# Crystals that contain cadmium and their mean nearest-neighbour distance, Young's modulus, minimum direct gap and longitudinal speed of sound

We report the mean nearest-neighbour distance, Young's modulus, minimum direct gap and longitudinal speed of sound of 11 crystals that contain cadmium. The values were obtained from r2SCAN calculations in VASP. These calculations do not establish that every crystal considered here can be made. Some are known only on paper.

```
crystal,mean nearest-neighbour distance (Å),Young's modulus (GPa),minimum direct gap (eV),longitudinal speed of sound (km/s)
Ga2CdSnAs4 (I-42m),2.5173,87.1,0.196,4.5
Cd2SeS (R-3m),2.7738,92.6,0.345,4.4
Cd2HgSeS2 (P3m1),2.5752,42.9,0.394,3.6
Cd2SnO4 (Imma),2.1190,112.9,0.818,5.3
In2CdSe4 (spinel),2.6900,50.8,0.840,3.8
InCdPS (R3m),2.5357,68.7,1.146,4.6
AlCd2AgSe4 (I-42m),2.4952,45.5,1.292,3.8
CaCdO2 (P4/mmm),2.3763,177.3,1.757,6.3
Mg3CdTe4 (P-43m),2.8024,37.0,2.397,3.7
Be4CdSe3S2 (I-4m2),2.2286,108.8,2.669,5.7
CsCdF3 (cubic perovskite),2.4296,75.4,5.261,4.3
```

In most cases, the crystals with the higher longitudinal speed of sound also have the higher Young's modulus. InCdPS and Cd2SeS run against this tendency. InCdPS has the higher longitudinal speed of sound of the two (4.6 km/s against 4.4 km/s), yet its Young's modulus is lower (68.7 GPa against 92.6 GPa). The Young's modulus is highest for CaCdO2 and lowest for Mg3CdTe4.